Below you will find 9 crystals that contain titanium, together with their maximum atomic spin moments. These numbers were calculated using VASP and TPSS. The crystal structures used here had already been relaxed with r2SCAN, which is a different method. Bear in mind that the mean atomic mass needs no calculation of this kind, since it comes straight from the formula.

```
crystal    structure  mean atomic mass (u)  max. spin moment of an atom (μB)
Ti3Cr2N5        C2/m                    32                               2.2
HfTiF6         Fm-3m                    43                               1.6
HfTiBr6        Fm-3m                    88                               1.5
TiVO4          I-4m2                    27                               1.0
TiVO4         P2_1/c                    27                               1.0
Hf2TiVO8        Imm2                    49                               0.9
TiBO3           R-3c                    21                               0.9
Hf2TiNbO8       Cmm2                    52                               0.6
TiNbO4         I-4m2                    34                               0.5
```

The largest maximum atomic spin moment in this table is that of Ti3Cr2N5, 2.2 μB, while the smallest is that of TiNbO4, 0.5 μB. If you compare the maximum atomic spin moment with the mean atomic mass, you will not find any clear pattern here.